**Computed volume per atom, lattice parameter c, minimum direct gap and density of selected crystals of space group Pca2_1**

For 10 crystals of space group Pca2_1, the volume per atom, lattice parameter c, minimum direct gap and density given below were obtained from r2SCAN calculations performed in VASP.

```
crystal  volume per atom (Å³)  c (Å)  minimum direct gap (eV)  density (g/cm³)
CdHgS2                  25.82  6.821                    0.676              6.1
HfSe2                   22.77  6.454                    1.458              8.2
ZrS2                    20.20  6.177                    1.466              4.3
HfS2                    19.63  6.137                    1.769              6.8
PdSnS                   19.62  6.153                    0.414              7.3
CoAsS                   14.30  5.552                    1.381              6.4
ScAlN2                  11.90  4.765                    2.260              3.5
GaAlN2                  10.90  5.091                    3.553              4.7
BeSiN2                   8.57  4.678                    5.336              3.2
AlBN2                    7.85  4.444                    5.289              3.5
```

Among the entries, the highest density belongs to HfSe2, at 8.2 g/cm³, and the lowest to BeSiN2, at 3.2 g/cm³. In most cases, the density is lower where the minimum direct gap is larger. The tendency does not hold for HfSe2 relative to CdHgS2: with 1.458 eV against 0.676 eV, HfSe2 has the larger minimum direct gap, but its density of 8.2 g/cm³ is higher than that of CdHgS2, 6.1 g/cm³.